Computed ionisation energy, band gap and electron affinity for films that contain magnesium

Listed here are 8 films that contain magnesium together with their ionisation energy, band gap and electron affinity. All values were obtained from HSE06@PBE calculations carried out in GPAW 26.7.0. The crystal structures were relaxed beforehand with PBE.

<table>
<tr><th>crystal</th><th>crystal structure</th><th>film</th><th>ionisation energy (eV)</th><th>band gap (eV)</th><th>electron affinity (eV)</th></tr>
<tr><td>MgGeP2(110)</td><td>I-42d</td><td>6.2 Å</td><td>5.77</td><td>1.3</td><td>4.511</td></tr>
<tr><td>KMgAs(100)</td><td>P4/nmm</td><td>11.4 Å</td><td>4.05</td><td>1.4</td><td>2.626</td></tr>
<tr><td>MgZnCdO3(11-20)</td><td>P3m1</td><td>9.4 Å</td><td>6.40</td><td>2.2</td><td>4.217</td></tr>
<tr><td>Mg5CdO6(100)</td><td>C2/m</td><td>13.9 Å</td><td>5.61</td><td>2.5</td><td>3.059</td></tr>
<tr><td>Mg3Zn3Se5S(010)</td><td>Cm</td><td>12.3 Å</td><td>6.66</td><td>3.0</td><td>3.624</td></tr>
<tr><td>MgSiN2(010)</td><td>Pna2_1</td><td>16.2 Å</td><td>6.41</td><td>4.3</td><td>2.133</td></tr>
<tr><td>MgSiO3(100)</td><td>C2/m</td><td>15.6 Å</td><td>7.96</td><td>4.9</td><td>3.024</td></tr>
<tr><td>MgZrO3(11-20)</td><td>R3c</td><td>5.3 Å</td><td>7.52</td><td>5.7</td><td>1.809</td></tr>
</table>

Of the crystals listed, MgGeP2(110) has the largest electron affinity, at 4.511 eV, and MgZrO3(11-20) has the smallest, at 1.809 eV. Across the table, the electron affinity is usually smaller where the band gap is larger. Against this tendency, the electron affinity of Mg3Zn3Se5S(010) is larger than that of KMgAs(100), 3.624 eV as opposed to 2.626 eV, even though Mg3Zn3Se5S(010) has the larger band gap of the two (3.0 eV as opposed to 1.4 eV).